### Exercise: ionisation energy and electron affinity for a set of films that contain tellurium

We calculated the ionisation energy and electron affinity for 11 films that contain tellurium with revPBE in SIESTA. The results are given in the table. Before these calculations, the crystal structures had been relaxed with PBEsol.

| crystal | crystal structure | film | ionisation energy (eV) | electron affinity (eV) |
|---|---|---|---|---|
| Cd3TeSeS(11-20) | P3m1 | 6.5 Å | 5.4 | 3.59 |
| ZnHgTeSe(11-20) | R3m | 4.3 Å | 5.3 | 3.27 |
| CdHgTeS(11-20) | R3m | 8.7 Å | 5.2 | 3.82 |
| MnCdTe2(11-20) | P-3m1 | 4.1 Å | 5.0 | 4.38 |
| Pb4TeSe3(100) | C2/m | 21.4 Å | 4.9 | 4.24 |
| Ag2Te(010) | P2_1/c | 6.6 Å | 4.6 | 4.05 |
| Mg6Te5Se(10-10) | P-3m1 | 10.7 Å | 4.6 | 4.45 |
| AgInTe2(11-20) | R3m | 6.6 Å | 4.5 | 4.28 |
| GeTe(11-20) | R3m | 12.5 Å | 4.4 | 3.81 |
| Pb5Te3Se2(010) | C2/m | 12.6 Å | 4.3 | 3.33 |
| Ge2Sb2Te5(010) | Cm | 6.0 Å | 4.1 | 3.62 |

Knowing the electron affinity of a crystal in this set did not tell us much about its ionisation energy. Nearly equal electron affinities did not mean similar ionisation energies: Cd3TeSeS(11-20) and Ge2Sb2Te5(010), at 3.59 eV and 3.62 eV, had ionisation energies of 5.4 eV and 4.1 eV. At one end of the range stood Cd3TeSeS(11-20), with an ionisation energy of 5.4 eV, the highest ionisation energy in the table. At the other end stood Ge2Sb2Te5(010), with 4.1 eV.